The table below lists the Young's modulus and bulk modulus of 12 crystals that contain aluminium, calculated with PET-OMat-S in UPET. The mean atomic mass in the table is not a result of the calculations. It follows directly from the formula.

```
crystal               mean atomic mass (u)  Young's modulus (GPa)  bulk modulus (GPa)
ScAlBr5Cl (P1)                          63                  47.60                23.9
AlGaIn2Sb2As2 (Pmm2)                    90                  65.53                47.2
AlGa3Sb2As2 (Pm)                        79                  82.16                52.5
Al7As6P (Imm2)                          48                 102.01                69.3
AlGa6As4P3 (R3m)                        60                 104.08                66.5
Al2Pt (I4/mmm)                          83                 129.87               144.5
Sc2AlP3 (Immm)                          35                 144.63                93.5
Al3Fe2Ni3 (Amm2)                        46                 170.28               166.3
Al3CoNi2 (P2/m)                         43                 182.25               160.3
Al5Co2Ni3 (Cmmm)                        43                 192.30               163.4
ZnAl2O4 (spinel)                        26                 265.97               189.7
Al4Co2RhRu (I4/mmm)                     54                 281.36               182.5
```

On the whole, the Young's modulus tends to be higher where the bulk modulus is higher. This does not hold for Al7As6P and AlGa6As4P3. Although Al7As6P has a higher bulk modulus, 69.3 GPa against 66.5 GPa, its Young's modulus of 102.01 GPa is lower than the 104.08 GPa of AlGa6As4P3. Of all the crystals here, Al4Co2RhRu has the highest Young's modulus (281.36 GPa), while ScAlBr5Cl has the lowest (47.60 GPa).